Mean nearest-neighbour distance and density of crystals that contain tungsten

The mean nearest-neighbour distance and density of 14 crystals that contain tungsten were calculated with r2SCAN, using VASP 6.6.1, and are collected in the table. The mean atomic mass is not a result of the calculations but follows directly from the chemical formula.

| crystal | structure | mean nearest-neighbour distance (Å) | density (g/cm³) | mean atomic mass (u) |
|---|---|---|---|---|
| TiVW2S8 | Cmm2 | 2.3222 | 5.4 | 60 |
| Cs2WBr6 | Fm-3m | 2.8199 | 4.9 | 103 |
| Al5W3 | Pmmm | 2.6663 | 9.5 | 86 |
| TaW | Cmm2 | 2.7580 | 17.9 | 182 |
| TiVW2N2 | C222 | 2.0800 | 11.9 | 82 |
| TiW3N2 | Imm2 | 2.1160 | 14.5 | 105 |
| RuW3 | P2/m | 2.6919 | 17.5 | 163 |
| TiW3Si8 | Immm | 2.6061 | 8.4 | 69 |
| TiW2N3 | P-6m2 | 2.1570 | 12.6 | 76 |
| HfWN2 | P-6m2 | 2.1965 | 14.9 | 98 |
| InW | CsCl type | 2.8546 | 13.8 | 149 |
| Zr4WSi5 | R-3m | 2.6423 | 6.1 | 69 |
| Nb2WMo2 | Fmm2 | 2.7363 | 11.3 | 112 |
| Ti2W3 | Fmmm | 2.7316 | 13.4 | 129 |

Crystals with a higher mean atomic mass tend to have a higher density. Comparing Cs2WBr6 with TiW2N3 gives a counterexample. The mean atomic mass of Cs2WBr6 (103 u) exceeds that of TiW2N3 (76 u), while the density of Cs2WBr6 (4.9 g/cm³) is lower than that of TiW2N3 (12.6 g/cm³). The lower density of Cs2WBr6 relative to TiW2N3, despite its heavier atoms, follows entirely from its volume per atom, 34.68 Å³ compared with 10.06 Å³. Among the entries, the highest density belongs to TaW, at 17.9 g/cm³, and the lowest to Cs2WBr6, at 4.9 g/cm³. Although the mean atomic mass of Cs2WBr6 (103 u) is close to that of TiW3N2 (105 u), the density is 4.9 g/cm³ for Cs2WBr6 and 14.5 g/cm³ for TiW3N2.